### Computed values for cadmium-doped crystals: substitution energy, change in volume per atom and distance to the site's neighbours

I calculated the substitution energy, change in volume per atom and distance to the site's neighbours of 11 cadmium-doped crystals with LDA, using the unnamed plane-wave code, and put the results in the table below.

```
crystal,crystal structure,defect,substitution energy (eV),change in volume (%),mean distance to neighbours (Å)
GaInSbAs,R3m,"Cd-doped, cell of 28 atoms",-0.004,0.205,2.6732
Na2Au,I4/mcm,"Cd-doped, cell of 24 atoms",0.023,-1.723,3.3599
In,fcc,"Cd-doped, cell of 27 atoms",0.176,-0.496,3.2364
Cu3Ag3Sn2,Pmm2,"Cd-doped, −0.75% biaxial strain in the (100) plane, cell of 32 atoms",0.362,0.361,2.8304
GaInAs2,P3m1,"Cd-doped, cell of 32 atoms",0.572,-0.563,2.5422
Mg2TaPt3,P4/mmm,"Cd-doped, cell of 24 atoms",0.856,0.858,2.8058
Al4CuPt,R-3m,"Cd-doped, cell of 24 atoms",1.199,1.576,2.6034
Al2GaP3,P3m1,"Cd-doped, cell of 24 atoms",1.536,1.491,2.4762
Sc3In2N5,R-3m,"Cd-doped, cell of 30 atoms",1.627,0.309,2.3604
InGaZnO4,R3m,"Cd-doped, cell of 28 atoms",4.026,2.723,2.1055
LaYAl2O6,R32,"Cd-doped, cell of 40 atoms",8.581,4.081,2.1177
```

I see a tendency for a higher substitution energy to come with a larger change in volume per atom, with a few entries that don't follow it. One case that doesn't fit is Cd-doped GaInAs2 compared with Cd-doped GaInSbAs. The substitution energy of Cd-doped GaInAs2 is 0.572 eV and that of Cd-doped GaInSbAs is -0.004 eV, but the change in volume per atom of Cd-doped GaInAs2 (-0.563 %) is smaller than the 0.205 % of Cd-doped GaInSbAs. Cd-doped Sc3In2N5 and Cd-doped Mg2TaPt3 break the trend as well. Cd-doped Sc3In2N5 has the higher substitution energy of the two (1.627 eV vs. 0.856 eV), but its change in volume per atom of 0.309 % is smaller than the 0.858 % I get for Cd-doped Mg2TaPt3.